## Mean nearest-neighbour distance, work function, density of states near the Fermi level and surface energy of films with (100) faces

The numbers below are calculated, not measured. They give mean nearest-neighbour distance, work function, density of states near the Fermi level and surface energy for 9 films with (100) faces, from PBEsol runs in VASP.

\begin{tabular}{lrrrrrr}
\hline
crystal & crystal structure & film & mean nearest-neighbour distance (Å) & work function (eV) & DOS within 0.2 eV of the Fermi level (states/eV per atom) & surface energy (J/m²) \\
\hline
MnGaNi2(100) & I4/mmm & 3.7 Å & 2.409 & 4.382 & 0.6 & 2.0 \\
NbVO4(100) & I-4m2 & 3.9 Å & 1.866 & 4.617 & 0.5 & 0.6 \\
FeNi(100) & Pmmn & 5.0 Å & 2.381 & 4.322 & 1.2 & 2.7 \\
Pt2Si(100) & I4/mmm & 9.8 Å & 2.437 & 5.296 & 0.4 & 1.8 \\
NdRh2Si2(100) & I4/mmm & 8.0 Å & 2.495 & 4.143 & 0.5 & 2.0 \\
TiSi(100) & Pnma & 6.5 Å & 2.428 & 3.041 & 0.6 & 2.6 \\
Al4CuRu(100) & I422 & 8.9 Å & 2.502 & 4.340 & 0.6 & 1.8 \\
TaNb(100) & Cmmm & 9.8 Å & 2.756 & 3.719 & 0.9 & 2.7 \\
HfSi2(100) & Fddd & 6.3 Å & 2.551 & 3.898 & 0.6 & 2.3 \\
\hline
\end{tabular}

If you sort by density of states near the Fermi level, the surface energy mostly rises along with it. A higher density of states near the Fermi level tends to mean a higher surface energy. Compare Al4CuRu(100) with NdRh2Si2(100). Al4CuRu(100) has a higher density of states near the Fermi level (0.6 states/eV per atom against 0.5 states/eV per atom). Its surface energy, though, is lower: 1.8 J/m² against 2.0 J/m².